I computed the net spin moment per atom and band gap of 10 crystals that contain chromium at the HSEsol level with VASP 6.6.1, and the table below summarizes the values. The structures used here are those obtained from an earlier relaxation with PBE.

| crystal | net moment per atom (μB) | band gap (eV) |
|---|---|---|
| CsCrP2Te7 (C2) | 0.27 | 0.78 |
| CsCrAsPTe7 (P1) | 0.27 | 0.76 |
| Cr2CuO4 (spinel) | 0.71 | 0.00 |
| NaCrSe2 (R-3m) | 0.75 | 1.27 |
| LiCrAsI (P3m1) | 0.75 | 0.52 |
| LiCrAsBr (P3m1) | 0.75 | 1.06 |
| ZnCr2S4 (spinel) | 0.86 | 1.58 |
| Cr2F5 (C2/c) | 1.00 | 2.07 |
| CrTe (NiAs type) | 2.00 | 0.00 |
| CrTe (rock salt) | 2.00 | 0.00 |

The band gaps show no clear dependence on the net spin moments per atom in this table.